## Density and Young's modulus across a set of crystals that contain zirconium

This table covers 9 crystals that contain zirconium. For each crystal it gives density and Young's modulus. The values come from SevenNet-l3i5+D3(BJ) calculations run in SevenNet 0.13.0.

```
crystal     structure  density (g/cm³)  Young's modulus (GPa)
ZrHfCl4F4          P2            3.625                  12.55
ZrHfCl8            P2            3.341                  18.31
ZrSe2       CdI2 type            5.576                  52.27
Zr2Hf3S10        C2/m            5.271                  69.02
ZrTiS4          P-3m1            3.688                  71.43
ZrHfTiSnO8         P2            5.761                 113.29
ZrHfO4           Pmmn            8.197                 155.56
ZrSi4GeN8          P1            4.289                 212.07
ZrHfSiGeO8         Pm            6.428                 279.35
```

The Young's modulus and the density mostly rise together. Where the Young's modulus is higher, the density is usually higher too. Compare ZrTiS4 with ZrSe2. The Young's modulus is 71.43 GPa for ZrTiS4 and 52.27 GPa for ZrSe2, so it is higher for ZrTiS4. The density is 3.688 g/cm³ for ZrTiS4 and 5.576 g/cm³ for ZrSe2, which is lower for ZrTiS4. Another exception is ZrSi4GeN8 compared with ZrHfTiSnO8. ZrSi4GeN8 has the higher Young's modulus, at 212.07 GPa against 113.29 GPa. Its density is nonetheless lower, at 4.289 g/cm³ against 5.761 g/cm³.